**Table of minimum direct gaps for crystals that contain silicon**

Listed here are 14 crystals that contain silicon together with their minimum direct gaps, as calculated in VASP 6.6.1 at the G0W0@PBEsol level. These calculations start from structures that had already been relaxed with PBEsol. The mean atomic mass given for each crystal follows from its formula alone.

| crystal | minimum direct gap (eV) | mean atomic mass (u) |
|---|---|---|
| ZrPdSi (half-Heusler) | 1.752 | 75.2 |
| SiGe2SnO8 (P2/m) | 3.775 | 35.0 |
| Si2Ge (Imma) | 1.406 | 42.9 |
| SiGeN2O (Cm) | 6.043 | 28.9 |
| ZrSiC2 (P6_3mc) | 1.208 | 35.8 |
| TiSiO4 (F-43m) | 7.303 | 23.3 |
| Si2SnO6 (C2) | 6.347 | 30.1 |
| SiO2 (I-42d) | 8.999 | 20.0 |
| ZrSiO4 (P-4m2) | 3.739 | 30.6 |
| SiO2 (fluorite) | 3.593 | 20.0 |
| ZrSiO4 (F-43m) | 7.174 | 30.6 |
| Si2GeO6 (C2) | 8.023 | 25.0 |
| Si3GeC4 (P3m1) | 4.202 | 25.6 |
| Ga2Si2O7 (C2/m) | 6.034 | 28.0 |

On the whole, the minimum direct gap tends to be smaller where the mean atomic mass is higher. The tendency does not hold for ZrSiO4 (F-43m) and SiO2 (fluorite). Although ZrSiO4 (F-43m) has a higher mean atomic mass (30.6 u, against 20.0 u for SiO2 (fluorite)), its minimum direct gap of 7.174 eV is larger than the 3.593 eV of SiO2 (fluorite). In terms of minimum direct gap, SiO2 (I-42d) comes top with 8.999 eV and ZrSiC2 bottom with 1.208 eV.